# Results for crystals of three elements: Poisson's ratio, band gap and elastic constant C11

The table below lists the Poisson's ratio, band gap and elastic constant C11 of 7 crystals of three elements, all calculated with PBE in VASP 6.6.1.

| crystal | structure | Poisson's ratio | band gap (eV) | C11 (GPa) |
|---|---|---|---|---|
| ZnGa2O4 | spinel | 0.30 | 2.29 | 233 |
| Ga2HgTe4 | I-4 | 0.25 | 0.65 | 37 |
| Si3SnC4 | R3m | 0.19 | 0.58 | 394 |
| Y2Te2O | P-6m2 | 0.34 | 0.56 | 97 |
| MnPtAs | half-Heusler | 0.43 | 0.00 | 135 |
| LiIn2Rh | Heusler | 0.32 | 0.00 | 112 |
| NbNiSi | half-Heusler | 0.32 | 0.00 | 261 |

Crystals with a higher Poisson's ratio tend to have a smaller band gap, although the trend is not strict. Look at ZnGa2O4 and Si3SnC4 to see that the rule is not strict: ZnGa2O4 has a higher Poisson's ratio (0.30 against 0.19), but a larger band gap (2.29 eV against 0.58 eV).